Calculated change in volume per atom, substitution energy and maximum gap near the Fermi level for point defects in crystals that contain silicon

Here are 14 point defects in crystals that contain silicon. For each I give the change in volume per atom, substitution energy and maximum gap near the Fermi level as I calculated them at the PBEsol level with the unnamed code.

| crystal | crystal structure | defect | change in volume (%) | substitution energy (eV) | max. gap near the Fermi level (eV) |
|---|---|---|---|---|---|
| Si3N4 | I-43d | Ce-doped, cell of 56 atoms | 3.0 | 1.90 | 1.54 |
| CdSiP2 | I-42d | N-doped, cell of 32 atoms | -3.4 | -0.02 | 1.01 |
| Ti2Pt2SiGe | P-4m2 | Co-doped, cell of 24 atoms | -1.9 | 1.04 | 0.85 |
| ZrSiC2 | R3m | Al-doped, cell of 28 atoms | 1.1 | 0.83 | 1.10 |
| Si3SnO8 | Immm | In-doped, cell of 48 atoms | 0.7 | 2.41 | 3.60 |
| ZnCu2SiSe4 | I-4 | Au-doped, cell of 32 atoms | 0.7 | 1.62 | 0.46 |
| Si3CO8 | C2 | In-doped, cell of 48 atoms | 3.7 | 6.48 | 4.57 |
| YScSi2O7 | C2 | Al-doped, cell of 33 atoms | 1.7 | 2.72 | 4.65 |
| SiO2 | C2/c | Se-doped, cell of 24 atoms | 3.0 | 8.14 | 3.75 |
| Mg2SiO4 | P-3m1 | In-doped, cell of 42 atoms | 2.6 | 7.47 | 4.03 |
| Si3GeO8 | Cmmm | N-doped, cell of 48 atoms | 0.4 | 4.62 | 3.20 |
| HfSiC2 | P3m1 | Ga-doped, cell of 72 atoms | 0.4 | 1.83 | 1.03 |
| MnSiN2 | Pna2_1 | Sb-doped, cell of 32 atoms | 3.2 | 5.70 | 0.29 |
| MgSiP2 | I-42d | S-doped, cell of 40 atoms | -0.5 | 0.11 | 1.15 |

Se-doped SiO2 comes out on top in substitution energy at 8.14 eV, while N-doped CdSiP2 sits at the bottom with -0.02 eV. Where the change in volume per atom is larger, the substitution energy is mostly higher as well. One case that goes against this is Al-doped ZrSiC2 and N-doped Si3GeO8: Al-doped ZrSiC2 has the larger change in volume per atom of the two (1.1 % against 0.4 %), yet its substitution energy of 0.83 eV is lower than the 4.62 eV of N-doped Si3GeO8.

For the defect energies, atoms are exchanged with the pure elements, and the defects carry no charge.